Log entry: minimum direct gaps of crystals that contain tellurium

Table of minimum direct gaps for 12 crystals that contain tellurium. The calculations were done in GPAW with r2SCAN. The structures used here were relaxed with PBEsol first. Mean atomic mass is worked out from the formula, not computed in the runs.

| crystal | mean atomic mass (u) | minimum direct gap (eV) |
|---|---|---|
| Ba3Te2Se (P-6m2) | 124 | 2.404 |
| Cd3Te2Se (I-4m2) | 112 | 1.056 |
| NaBiTeSe (R3m) | 110 | 1.775 |
| FeTe2 (Pnnm) | 104 | 0.853 |
| Mg2Hg2TeSe3 (R3m) | 102 | 0.452 |
| Zn2Cd2TeSe3 (Cm) | 90 | 0.880 |
| BaCuTeF (P4/nmm) | 87 | 1.177 |
| Zn4Te3O (Cm) | 83 | 1.472 |
| Ca2TeSe (R3m) | 72 | 3.117 |
| Zn4TeSeS2 (P3m1) | 67 | 0.806 |
| Zn7CdTe2S6 (P3m1) | 64 | 0.620 |
| Sr2ZnTeO6 (I4/m) | 46 | 2.391 |

Knowing the minimum direct gap here doesn't tell you much about the mean atomic mass. The 3 crystals that contain cadmium have a mean minimum direct gap of 0.852 eV. For the others the mean is 1.605 eV.